## Calculated density of states near the Fermi level and substitution energy for tantalum-doped crystals

For 13 tantalum-doped crystals we have calculated the density of states near the Fermi level and substitution energy with PBE, using Quantum ESPRESSO, and the results are collected in the following table.

| crystal | crystal structure | defect | DOS within 0.4 eV of the Fermi level (states/eV per atom) | substitution energy (eV) |
|---|---|---|---|---|
| LiInMo3O8 | P3m1 | Ta-doped, cell of 26 atoms | 0.103 | -1.4 |
| TiC | rock salt | Ta-doped, cell of 32 atoms | 0.177 | 0.0 |
| Al5CuWMo | P4/mmm | Ta-doped, cell of 32 atoms | 0.198 | 0.1 |
| Zr4WC5 | R-3m | Ta-doped, cell of 40 atoms | 0.226 | 0.4 |
| Zr4MoC5 | R-3m | Ta-doped, cell of 30 atoms | 0.252 | 0.4 |
| IrWO4 | Cmmm | Ta-doped, cell of 24 atoms | 0.273 | -2.7 |
| NbAs | WC type | Ta-doped, cell of 36 atoms | 0.288 | 0.3 |
| TiSi2 | Fddd | Ta-doped, cell of 36 atoms | 0.342 | 0.2 |
| WMoN2 | P6_3/mmc | Ta-doped, cell of 32 atoms | 0.364 | -1.2 |
| Zr2BC | R-3m | Ta-doped, cell of 28 atoms | 0.369 | -0.2 |
| TiAl4Cu | P4/nmm | Ta-doped, cell of 24 atoms | 0.646 | 0.5 |
| VFeCoGe | F-43m | Ta-doped, cell of 32 atoms | 0.676 | 0.2 |
| Nb | bcc | Ta-doped, cell of 32 atoms | 1.396 | 0.0 |

Setting the density of states near the Fermi level beside the substitution energy, we see no recognizable trend in the values of this table. Of the crystals in the table, Ta-doped Nb has the highest density of states near the Fermi level, 1.396 states/eV per atom, and Ta-doped LiInMo3O8 the lowest, 0.103 states/eV per atom.